Calculated maximum atomic spin moments for crystals that contain sodium

Calculations with LDA, performed in FLEUR, provide the maximum atomic spin moments of the 13 crystals that contain sodium tabulated below. The geometries were not optimized with the present method. They had been relaxed with PBE in advance. Mean atomic masses are also listed. They follow from the formula of each crystal rather than from the calculations.

```
crystal            mean atomic mass (u)  max. spin moment of an atom (μB)
NaGdGa6 (P4/mmm)                  74.82                              6.93
Na3GdBr6 (R3)                     70.56                              6.90
NaEuGa6 (P4/mmm)                  74.16                              6.61
NaDyS2 (R-3m)                     62.40                              4.81
NaCrTe2 (R-3m)                    82.55                              2.95
NaCrSe2 (R-3m)                    58.23                              2.89
Na2MgMn3O8 (R-3m)                 25.94                              2.63
NaTmO2 (I4_1/amd)                 55.98                              1.77
NaVS2 (R-3m)                      34.51                              1.77
NaVS2 (R3m)                       34.51                              1.75
NaVS2 (P-3m1)                     34.51                              1.75
NaCoCuS2 (P3m1)                   41.92                              1.63
NaNiCuS2 (P3m1)                   41.87                              0.00
```

In general, the maximum atomic spin moment is larger where the mean atomic mass is higher. A counterexample is provided by NaCoCuS2 and Na2MgMn3O8. The former has the higher mean atomic mass, 41.92 u as opposed to 25.94 u, but the smaller maximum atomic spin moment, 1.63 μB as opposed to 2.63 μB. A comparison of group means shows that the 6 crystals that contain sulfur average 1.95 μB in maximum atomic spin moment, and the others 4.38 μB.

These calculations do not establish that each of the crystals can be prepared, and some have so far been described only on paper.